## Calculated maximum shift of a host atom and outward shift of the neighbours of point defects in crystals that contain tellurium

The table covers 16 point defects in crystals that contain tellurium. Its columns give the maximum shift of a host atom and outward shift of the neighbours, as calculated with PBEsol in Quantum ESPRESSO.

```
crystal,crystal structure,defect,max. shift of a host atom (Å),mean outward shift of neighbours (Å)
Zn2CdHg3Te6,P3m1,"Hg vacancy (site 1 of 3), cell of 35 atoms",0.4,-0.34
Pb6Te2Se3S,Pm,"Se-on-Pb antisite (site 6 of 6), cell of 24 atoms",0.4,-0.09
Zn2TeS,P3m1,"Te-on-S antisite, cell of 36 atoms",0.2,0.22
WTeSe,–,"Te vacancy, sheet, cell of 35 atoms",0.2,-0.10
Pb4Te2SeS,Pmm2,"S-on-Se antisite, cell of 32 atoms",0.1,-0.05
Zn4CdTeSe4,R3m,"Se vacancy (site 1 of 4), cell of 29 atoms",1.4,-0.32
K2Ag2TeSe,P4mm,"K vacancy (next to 4 Ag, 4 Se and 1 Te), cell of 23 atoms",0.2,-0.06
Cd2HgTe3,I-4m2,"Hg vacancy, cell of 29 atoms",0.3,-0.32
MnTe,NiAs type,"Te vacancy, cell of 31 atoms",0.1,0.10
Li3TlTe3,Pm-3m,"Tl vacancy, cell of 27 atoms",0.0,0.00
SnPb4TeSe4,R3m,"Pb vacancy (site 2 of 4), cell of 29 atoms",0.2,0.09
Mg2Cd2Te3S,Pmm2,"S vacancy, cell of 31 atoms",0.7,-0.30
MgCdHgTe3,Imm2,"Hg vacancy, cell of 29 atoms",0.4,-0.33
Cd5Te4Se,R3m,"Cd vacancy (site 3 of 5), cell of 29 atoms",0.4,-0.08
Zn2HgTe2Se,I-4m2,"Zn vacancy, cell of 29 atoms",0.3,-0.16
Mn3Te2Se,P-3m1,"Mn vacancy (next to 3 Se and 3 Te), cell of 23 atoms",0.1,0.03
```

The Te-on-S antisite in Zn2TeS has the largest outward shift of the neighbours in the table (0.22 Å). The smallest belongs to the Hg vacancy in Zn2CdHg3Te6 (-0.34 Å). Crystals with a larger maximum shift of a host atom mostly have a smaller outward shift of the neighbours. Compare the Te-on-S antisite in Zn2TeS and the Tl vacancy in Li3TlTe3. The maximum shift of a host atom is 0.2 Å for the Te-on-S antisite in Zn2TeS and 0.0 Å for the Tl vacancy in Li3TlTe3. The outward shift of the neighbours is 0.22 Å for the Te-on-S antisite in Zn2TeS and 0.00 Å for the Tl vacancy in Li3TlTe3. So the Te-on-S antisite in Zn2TeS has the larger maximum shift of a host atom but the larger outward shift of the neighbours.